# Overview of volume per atom and band gap for crystals of space group P-4m2

For 9 crystals of space group P-4m2, the table lists volume per atom and band gap. These are calculated values, obtained with LDA in CP2K. Volumes from LDA are typically a bit smaller than the measured values, and the densities correspondingly slightly higher. Whether all of these crystals can be made is not something calculations like these can settle. Some of them exist only on paper.

| crystal | volume per atom (Å³) | band gap (eV) |
|---|---|---|
| Si5C3 | 11.8 | 0.0 |
| AlGaIn2N4 | 12.8 | 0.8 |
| ZrTiNi2Ge2 | 15.0 | 0.7 |
| AlBP2 | 15.4 | 0.5 |
| SiGe2C | 15.7 | 0.0 |
| AlGaIn2P4 | 22.2 | 1.2 |
| AlGaIn2As4 | 24.8 | 0.2 |
| AlGaIn2Sb4 | 30.8 | 0.1 |
| In2BiSb | 35.1 | 0.0 |

Split the table into the 5 crystals that contain aluminium and the rest, and the mean band gap is 0.6 eV in the first group and 0.2 eV in the second. Comparing volume per atom with band gap across these crystals, I find no recognisable pattern.